Computed change in volume per atom and distance to the site's neighbours for point defects in crystals that contain copper

The table below lists the change in volume per atom and distance to the site's neighbours of 9 point defects in crystals that contain copper, calculated with PBEsol in the unnamed code.

| crystal | crystal structure | defect | change in volume (%) | mean distance to neighbours (Å) |
|---|---|---|---|---|
| Co2CuS4 | spinel | Bi-doped, cell of 28 atoms | 6.301 | 2.55 |
| ZnCu | R-3m | In-doped, cell of 32 atoms | 2.135 | 2.68 |
| BaCu2O2 | I4_1/amd | Cd-doped, cell of 30 atoms | 1.884 | 2.26 |
| CdCu2GeTe4 | I-42m | Bi-doped, cell of 32 atoms | 0.358 | 2.70 |
| Nb2Cu3O8 | P-1 | F-doped, cell of 26 atoms | 0.934 | 2.22 |
| InCuSe2 | I-42d | 25% Sn, +1.5% biaxial strain in the (001) plane | 1.230 | 2.73 |
| Cu2ZnSnS4 | I-4 | Mo-doped, cell of 32 atoms | 0.912 | 2.29 |
| CuRh2Se4 | spinel | As-doped, cell of 28 atoms | -0.696 | 2.39 |
| CuPd7 | Fm-3m | Fe-doped, cell of 32 atoms | 0.182 | 2.71 |

The change in volume per atom ranges from -0.696 % for As-doped CuRh2Se4 up to 6.301 % for Bi-doped Co2CuS4. There is no clear tendency between distance to the site's neighbours and change in volume per atom among these crystals.